**Computed band gaps of selected crystals of space group P-4m2**

The table lists the band gaps of 8 crystals of space group P-4m2, calculated with PBE in CP2K. Input structures were relaxed with LDA in a separate step. The mean atomic masses listed are formula-based values, not calculation results.

| crystal | mean atomic mass (u) | band gap (eV) |
|---|---|---|
| Zr3HfO8 | 48 | 4.2 |
| ScNbO4 | 34 | 1.8 |
| Zr3HfS8 | 59 | 0.8 |
| Zr3HfSe8 | 90 | 0.3 |
| Si3Sn | 51 | 0.2 |
| RbInCuN2 | 58 | 0.0 |
| RbScCuN2 | 44 | 0.0 |
| RbGaCuN2 | 49 | 0.0 |

The data give no consistent trend linking band gap to mean atomic mass. The homologous series Zr3HfO8 4.2 eV, Zr3HfS8 0.8 eV, Zr3HfSe8 0.3 eV shows a monotonic decrease of band gap.